Below are 13 crystals of three elements. Their Fermi velocities come from calculations with LDA (VWN) in FLEUR. The structures used here come from an earlier relaxation with PBEsol. We did not calculate the mean atomic mass. It comes directly from the formula of each crystal.

```
crystal	structure	mean Fermi velocity (×10⁵ m/s)	mean atomic mass (u)
NbMoN2	P4/mmm	5.8	54
MnFe2Co	P3m1	2.8	56
HfTiN2	P-6m2	4.2	64
NiPdSi	half-Heusler	6.9	64
NiCuRu	P3m1	3.1	74
TaNbN2	P-6m2	4.6	75
TaNbN2	P3m1	3.3	75
Ni2RhMo	P3m1	2.7	79
CdSnTe2	R-3m	6.4	122
CaCdPt2	Heusler	6.6	136
GdLuTe2	R-3m	2.8	147
HgSiBi2	P3m1	4.6	162
HgSnPb2	Cm	10.3	183
```

Of all the crystals, HgSnPb2 has the highest Fermi velocity (10.3 ×10⁵ m/s). Ni2RhMo has the lowest Fermi velocity (2.7 ×10⁵ m/s). For these crystals, the Fermi velocity does not follow the mean atomic mass in any clear way.